## Table of lattice parameter c, mean nearest-neighbour distance and Fermi velocity for crystals of the NiAs type

The table lists the lattice parameter c, mean nearest-neighbour distance and Fermi velocity of 9 crystals of the NiAs type, calculated with PW91 in VASP.

| crystal | c (Å) | mean nearest-neighbour distance (Å) | mean Fermi velocity (×10⁵ m/s) |
|---|---|---|---|
| GaAs | 6.4794 | 2.7110 | 8.5 |
| MoN | 5.6879 | 2.1801 | 6.7 |
| NbPt | 5.3860 | 2.7047 | 3.3 |
| NbRh | 5.4184 | 2.6492 | 4.1 |
| AuSn | 5.6601 | 2.8739 | 11.4 |
| SiGe | 5.8533 | 2.6512 | 11.1 |
| ScSe | 6.6676 | 2.7542 | 3.6 |
| ScTe | 6.9583 | 2.9552 | 3.3 |
| WP | 6.4730 | 2.4730 | 6.6 |

With a mean nearest-neighbour distance of 2.6492 Å for NbRh and 2.6512 Å for SiGe, the two are almost equal in mean nearest-neighbour distance. Their Fermi velocity, at 4.1 ×10⁵ m/s and 11.1 ×10⁵ m/s, is not. In this table, the mean nearest-neighbour distance and the Fermi velocity show no clear relation.